## Computed outward shift of the neighbours and maximum gap near the Fermi level, point defects in crystals that contain tellurium

Below are outward shift of the neighbours and maximum gap near the Fermi level for 11 point defects in crystals that contain tellurium. All values come from r2SCAN+D3(BJ) calculations run in VASP.

| crystal | crystal structure | defect | mean outward shift of neighbours (Å) | max. gap near the Fermi level (eV) |
|---|---|---|---|---|
| Bi3SbTe4S2 | R3m | Te vacancy (next to 6 Bi), cell of 29 atoms | -0.10 | 0.466 |
| Sb6Te6Se2S | Cm | Sb-on-Te antisite (site 1 of 4), cell of 30 atoms | -0.10 | 0.427 |
| Ga8Te4Se3S | P3m1 | Se vacancy (site 1 of 3), cell of 47 atoms | -0.09 | 0.500 |
| BiSbTeSe2 | R3m | Te-on-Bi antisite, cell of 35 atoms | -0.07 | 0.696 |
| PbBi4Te7 | P-3m1 | Te-on-Bi antisite (site 2 of 2), cell of 36 atoms | -0.05 | 0.515 |
| Mo4Te3SeS4 | Pm | Se-on-Te antisite (site 3 of 3), cell of 24 atoms | -0.04 | 0.874 |
| Sb4Te5Se | C2/m | Sb vacancy (next to 1 Se and 5 Te), cell of 29 atoms | -0.02 | 0.347 |
| BiTeI | P3m1 | Bi vacancy, cell of 26 atoms | 0.00 | 1.131 |
| WMoTe2SeS | Cm | Se-on-S antisite (site 1 of 2), cell of 24 atoms | 0.03 | 0.799 |
| Bi2Sb2Te5Se | Pm | Te-on-Sb antisite (next to 1 Se and 5 Te), cell of 30 atoms | 0.03 | 0.226 |
| Sb4Te3Se3 | P1 | Te-on-Se antisite (site 2 of 3), cell of 30 atoms | 0.04 | 0.244 |

Compared crystal by crystal, maximum gap near the Fermi level and outward shift of the neighbours follow no recognizable pattern. Crystals that contain antimony, 6 in number, average 0.401 eV in maximum gap near the Fermi level, compared with 0.764 eV for the rest. The largest maximum gap near the Fermi level belongs to the Bi vacancy in BiTeI with 1.131 eV, the smallest maximum gap near the Fermi level to the Te-on-Sb antisite in Bi2Sb2Te5Se with 0.226 eV.